Below are band gaps for 10 crystals that contain sulfur. These are calculated values, obtained with revPBE in VASP. Structures were taken from an earlier relaxation with PBEsol. Mean atomic mass comes from the chemical formula, not from the calculations. Calculations of this kind do not show whether all of these crystals can be made. Some exist only on paper.

```
crystal            band gap (eV)  mean atomic mass (u)
SnPb2TeS2 (Imm2)             0.0                   121
SnPb2SeS2 (Imm2)             0.0                   113
AgBiS2 (R-3m)                0.5                    95
Cd2SeS (P4/mmm)              0.0                    84
CaMo6S8 (R-3)                0.0                    58
Cs2LiVS4 (Fddd)              1.6                    56
TaAlS4 (Cmmm)                0.0                    56
LiNbS2 (P6_3/mmc)            0.7                    41
LiGaS2 (I-42d)               3.1                    35
LiGaS2 (P-4m2)               2.3                    35
```

In most cases, the crystal with the larger band gap has the lower mean atomic mass. Compare AgBiS2 with TaAlS4. The band gap is 0.5 eV for AgBiS2 and 0.0 eV for TaAlS4. The mean atomic mass is 95 u for AgBiS2 and 56 u for TaAlS4, so AgBiS2 has the higher mean atomic mass despite its larger band gap. The 4 crystals that contain lithium have a mean band gap of 1.9 eV. The others have a mean of 0.1 eV.